The following table gives minimum direct gaps for 9 crystals that contain barium. The values were obtained from r2SCAN0 calculations performed with VASP. The structures used here are those obtained from an earlier relaxation with PBEsol. Unlike the other columns, the mean atomic mass is determined by the formula alone.

| crystal | structure | minimum direct gap (eV) | mean atomic mass (u) |
|---|---|---|---|
| BaMgTi2O6 | R3m | 5.1 | 35 |
| BaMgF4 | R-3m | 9.1 | 40 |
| Ba2SrTi3O9 | Pm | 4.9 | 43 |
| BaZnF4 | R-3m | 7.8 | 46 |
| BaTiO3 | Amm2 | 5.1 | 47 |
| BaSrZr2O6 | R3m | 6.0 | 50 |
| Ba2TiSnO6 | Fm-3m | 5.8 | 54 |
| BaCdF4 | R-3m | 7.7 | 54 |
| Ba2HfTiO6 | Fm-3m | 5.0 | 60 |

Within this set, the minimum direct gap shows no consistent dependence on the mean atomic mass. Averaged over the 6 crystals that contain oxygen, the minimum direct gap is 5.3 eV. For the remaining crystals the mean is 8.2 eV.